## On the maximum shift of a host atom and outward shift of the neighbours of point defects in crystals that contain nitrogen

This table collects calculated values of maximum shift of a host atom and outward shift of the neighbours for 14 point defects in crystals that contain nitrogen. The calculations used PET-MAD-S 1.6 as implemented in UPET.

```
crystal   crystal structure                                                                                          defect  max. shift of a host atom (Å)  mean outward shift of neighbours (Å)
Ti3Zn3N               Fd-3m                                                      Zn vacancy (6-fold site), cell of 27 atoms                          0.124                                 -0.12
Ga3PN2                 P3m1                                                       N vacancy (site 1 of 4), cell of 35 atoms                          0.520                                 -0.07
ZrHf3N4               Pm-3m                                                             Hf-on-Zr antisite, cell of 32 atoms                          0.038                                 -0.04
MoN                  P6_3mc                                                       N vacancy (site 2 of 2), cell of 31 atoms                          0.093                                 -0.04
Si3Ge3N8               R-3m                                             N vacancy (next to 3 Ge and 1 Si), cell of 27 atoms                          0.030                                 -0.02
Sc8ZrN6                 R-3                                               Zr-on-Sc antisite (3-fold site), cell of 30 atoms                          0.032                                  0.00
YIn3N4                Pm-3m                                                      N vacancy (next to 6 In), cell of 31 atoms                          0.005                                  0.00
Nb4WCN4                P3m1                                                       N vacancy (site 3 of 4), cell of 39 atoms                          0.056                                  0.00
HfTi2CN2                 Cm  N vacancy (next to 3 Hf and 3 Ti), −1.5% biaxial strain in the (11-20) plane, cell of 23 atoms                          0.053                                  0.03
YSc6InN8               Cmmm                                             N vacancy (next to 1 In and 5 Sc), cell of 31 atoms                          0.333                                  0.03
YSc2AlN4               P2/m                                        N vacancy (next to 1 Al, 3 Sc and 2 Y), cell of 31 atoms                          0.215                                  0.05
Ti2N               P4_2/mnm                                                                    Ti vacancy, cell of 23 atoms                          0.105                                  0.07
GaInAsN                 R3m                                                             In-on-Ga antisite, cell of 28 atoms                          0.188                                  0.19
Ga5PN4                  R3m                                                      Ga vacancy (site 2 of 5), cell of 29 atoms                          0.272                                  0.26
```

At 0.520 Å, the maximum shift of a host atom of the N vacancy in Ga3PN2 is the largest in the table. At the other end stands the N vacancy in YIn3N4, with 0.005 Å. In these data, the outward shift of the neighbours and the maximum shift of a host atom appear unrelated. Of the crystals in the table, 3 contain gallium. Their maximum shift of a host atom averages 0.327 Å, against 0.099 Å for the others.